Elastic constant C44, longitudinal speed of sound and mean nearest-neighbour distance of crystals that contain gadolinium

For each of 11 crystals that contain gadolinium, elastic constant C44, longitudinal speed of sound and mean nearest-neighbour distance are given. These were obtained with PET-OMat-S, run in UPET.

| crystal | C44 (GPa) | longitudinal speed of sound (km/s) | mean nearest-neighbour distance (Å) |
|---|---|---|---|
| LiGd2ZnIn2 (P-6m2) | 27 | 3.36 | 2.9624 |
| GdYPt2Bi2 (R3m) | 40 | 3.50 | 2.9177 |
| Gd2AgGe2 (P4/mbm) | 58 | 3.78 | 2.7791 |
| GdYPt2Sb2 (R3m) | 46 | 4.00 | 2.8632 |
| GdMgFe4 (F-43m) | 54 | 4.03 | 2.6522 |
| GdMgIr4 (F-43m) | 79 | 4.12 | 2.7965 |
| GdMgCo4 (F-43m) | 38 | 4.32 | 2.6200 |
| GdYAs2 (R-3m) | 58 | 4.44 | 2.9300 |
| Gd2O3 (P-4m2) | 27 | 4.70 | 2.3154 |
| GdInN2 (R-3m) | 55 | 5.06 | 2.4215 |
| GdCoAgB2 (I-4m2) | 76 | 5.13 | 2.1982 |

A larger mean nearest-neighbour distance mostly goes with a lower longitudinal speed of sound here. Against this trend, the longitudinal speed of sound of GdYAs2 (4.44 km/s) is higher than that of Gd2AgGe2 (3.78 km/s), even though the mean nearest-neighbour distance of GdYAs2 (2.9300 Å) is larger than that of Gd2AgGe2 (2.7791 Å).